Gallium vacancies: defect formation energy, outward shift of the neighbours and maximum shift of a host atom

Here are the calculated defect formation energy, outward shift of the neighbours and maximum shift of a host atom of 11 gallium vacancies. Method: SevenNet-l3i5+D3(BJ), run in SevenNet.

```
crystal      crystal structure                                                defect  defect formation energy (eV)  mean outward shift of neighbours (Å)  max. shift of a host atom (Å)
Ga2In2Se3S                P3m1  Ga vacancy (next to 1 Ga and 3 Se), cell of 31 atoms                          2.51                                   0.0                            1.2
GaInSeS                      –                   Ga vacancy, sheet, cell of 35 atoms                          1.59                                  -0.6                            1.2
MgGa2O4                 spinel                          Ga vacancy, cell of 27 atoms                          9.15                                   0.2                            0.2
GaBP2                      R3m                          Ga vacancy, cell of 27 atoms                          0.06                                  -0.3                            0.5
Al2Ga2SbAs3                R3m           Ga vacancy (next to 4 As), cell of 31 atoms                          2.07                                  -0.3                            0.3
AlGaO3                      R3            Ga vacancy (6-fold site), cell of 39 atoms                          9.07                                   0.1                            0.6
Ga4TeSeS2                 P3m1            Ga vacancy (site 3 of 4), cell of 31 atoms                          2.73                                  -0.1                            0.3
AlGa2P3                   P3m1            Ga vacancy (site 3 of 4), cell of 47 atoms                          3.10                                  -0.3                            0.3
Ga5InP6                     Cm            Ga vacancy (site 4 of 5), cell of 23 atoms                          3.26                                  -0.3                            0.5
ZnGa2O4                 spinel                          Ga vacancy, cell of 27 atoms                          9.35                                   0.2                            0.2
AlGaInN3                  P3m1            Ga vacancy (site 1 of 2), cell of 35 atoms                          7.43                                   0.3                            0.4
```

- Of all crystals here, the Ga vacancy in ZnGa2O4 has the highest defect formation energy (9.35 eV) and the Ga vacancy in GaBP2 the lowest defect formation energy (0.06 eV).
- A higher defect formation energy tends to go with a larger outward shift of the neighbours.
- Not all crystals follow this. The Ga vacancy in Ga5InP6 has a higher defect formation energy than the Ga vacancy in Ga2In2Se3S, 3.26 eV against 2.51 eV. Its outward shift of the neighbours, -0.3 Å, is still smaller than the 0.0 Å of the Ga vacancy in Ga2In2Se3S.
- Crystals that contain oxygen (3 of them) average 9.19 eV in defect formation energy, the rest 2.84 eV.

The energies refer to neutral defects. Atoms added or removed come from or go to the pure elements.